The elastic constant C44, Young's modulus and net spin moment per atom given here for 8 crystals of space group P4/mmm came from PBEsol calculations run in the unnamed code. Whether every crystal in this data set can be made was not shown by these calculations. Some are known only on paper.

```
crystal    C44 (GPa)  Young's modulus (GPa)  net moment per atom (μB)
VAg3           64.53                    114                      0.00
Gd4BiSbN4      14.58                     49                      2.47
Mn4FeCo3      155.06                    284                      1.86
Mn6AlCuC2      83.70                    289                      1.01
Ag2PtIr        56.92                    139                      0.08
CrMoC2        116.96                    424                      0.42
CaFeO2         61.64                    210                      0.67
Gd4BiSbO4      26.13                     93                      2.79
```

The highest elastic constant C44 in the table belonged to Mn4FeCo3 (155.06 GPa), the lowest to Gd4BiSbN4 (14.58 GPa). A higher Young's modulus tended to go with a higher elastic constant C44 in this table. An example that did not follow was Mn6AlCuC2 against Mn4FeCo3. The Young's modulus was 289 GPa for Mn6AlCuC2 and 284 GPa for Mn4FeCo3, yet the elastic constant C44 of Mn6AlCuC2 (83.70 GPa) was lower than that of Mn4FeCo3 (155.06 GPa). Mn4FeCo3 and Mn6AlCuC2 showed that a similar Young's modulus (284 GPa against 289 GPa) need not mean a similar elastic constant C44: they had 155.06 GPa and 83.70 GPa.